**Crystals of space group Pm that contain silicon: calculated lattice parameter b, volume per atom and formation energy**

For 12 crystals of space group Pm that contain silicon I computed lattice parameter b, volume per atom and formation energy at the rev-vdW-DF2 level in CP2K. The table gives the values.

```
crystal,b (Å),volume per atom (Å³),formation energy (eV/atom)
Hf5Pt3Si8,3.87,16.5,-0.6306
Si3Sn4C,3.22,23.0,0.2919
ZrHfSiGe,3.80,18.0,-0.7967
SiGe3Sn2N8,3.20,13.6,-0.0096
HfTi3Si2Ge2,3.74,16.2,-0.6698
ZrHfTaSi,3.60,19.1,-0.2683
PdPt3Si3Ge,3.63,15.7,-0.5452
Si2Ge3SnN8,3.11,12.7,-0.2725
Ti5Pt3Si8,3.76,15.0,-0.5486
Nb5Pt3Si8,3.57,15.4,-0.4157
ZrHfPdSi,3.90,18.3,-0.7089
HfTa3Si2Ge2,3.81,16.5,-0.3067
```

I find the largest lattice parameter b for ZrHfPdSi (3.90 Å) and the smallest for Si2Ge3SnN8 (3.11 Å). Sorting by formation energy shows a tendency: the crystals with a higher formation energy mostly have a smaller lattice parameter b. HfTa3Si2Ge2 and HfTi3Si2Ge2 are an exception. HfTa3Si2Ge2 has the higher formation energy (-0.3067 eV/atom against -0.6698 eV/atom). Yet its lattice parameter b is larger, at 3.81 Å against 3.74 Å. For the 3 crystals that contain tin, the lattice parameter b averages 3.18 Å. For all other crystals in the table it averages 3.74 Å.